The density and volume per atom of 17 crystals that contain magnesium, calculated at the PBE level with VASP, are listed in the table. The values of the mean atomic mass are derived from the composition alone and are not results of the calculations.

```
crystal     structure  density (g/cm³)  volume per atom (Å³)  mean atomic mass (u)
Mg2BiN3        P6/mmm              6.5                 12.79                 49.94
MgZn3Te4       P4/mmm              6.1                 24.77                 91.36
MgSn4N         P6/mmm              6.1                 23.38                 85.53
Mg3Sn3N          P3m1              4.9                 21.24                 63.29
MgZn2TeSe2      P-6m2              4.7                 26.14                 73.43
Mg2Te3O        P6/mmm              4.3                 28.48                 74.57
Mg2GeN3          R-3m              4.3                 10.43                 27.21
MgWH5          P6/mmm              4.3                 11.73                 30.46
MgCdSe           Cmmm              4.1                 29.33                 71.90
Mg2CdS3        I4/mmm              3.8                 18.94                 42.87
MgMnSi2N4        P2_1              3.6                 10.94                 23.93
MgCr        CsCl type              3.5                 18.36                 38.15
MgSc2C2         P-6m2              3.3                 13.91                 27.65
MgZrH4         P6/mmm              2.6                 12.50                 19.93
Mg3S2              P1              2.3                 19.93                 27.41
Mg7Se            P4mm              2.2                 23.51                 31.14
CsNa4Mg3        Pm-3m              1.6                 39.73                 37.22
```

- With 39.73 Å³, the volume per atom of CsNa4Mg3 is the largest in the set. The smallest volume per atom, 10.43 Å³, is calculated for Mg2GeN3.
- In most cases, the mean atomic mass is higher where the volume per atom is larger.
- This tendency is not followed by CsNa4Mg3 and MgSn4N. Although the volume per atom of CsNa4Mg3 is larger (39.73 Å³ against 23.38 Å³), its mean atomic mass of 37.22 u is lower than the 85.53 u of MgSn4N.
- A close match in volume per atom between MgSn4N (23.38 Å³) and Mg7Se (23.51 Å³) is not reflected in the mean atomic mass, which amounts to 85.53 u and 31.14 u, respectively.